### Films that contain boron compared by mean nearest-neighbour distance, surface energy, electron affinity and ionisation energy

Here are 10 films that contain boron, with their mean nearest-neighbour distance, surface energy, electron affinity and ionisation energy as calculated with r2SCAN using the unnamed plane-wave code.

```
crystal            crystal structure    film  mean nearest-neighbour distance (Å)  surface energy (J/m²)  electron affinity (eV)  ionisation energy (eV)
AlIn2BN4(100)                    I-4  11.4 Å                               1.7158                    2.5                   4.811                    5.24
BAs(110)                 zinc blende  20.4 Å                               2.0545                    1.6                   4.722                    5.25
GaAg2BS4(100)                    I-4  11.0 Å                               2.1246                    0.7                   4.438                    5.89
Ga4BSb2As3(11-20)                R3m   8.0 Å                               2.3858                    0.6                   4.180                    4.93
TaBO4(100)                  I4_1/amd   9.3 Å                               1.5573                    1.5                   4.143                    7.58
Ga2BSbAs2(11-20)                P3m1   3.9 Å                               2.2322                    0.6                   3.797                    5.36
AlBN2(010)                    Pmc2_1   5.0 Å                               1.5752                    1.8                   3.643                    6.31
InAg2BS4(100)                    I-4  11.1 Å                               2.1302                    0.7                   3.608                    5.15
BN(10-10)                   wurtzite   8.8 Å                               1.4952                    2.1                   2.250                    6.54
LaBC(100)                       I4mm   8.0 Å                               1.8336                    0.8                   1.343                    1.92
```

Knowing the electron affinity of a crystal here says little about its mean nearest-neighbour distance. Although Ga4BSb2As3(11-20) and TaBO4(100) share nearly the same electron affinity (4.180 eV and 4.143 eV), they differ clearly in mean nearest-neighbour distance, with 2.3858 Å and 1.5573 Å.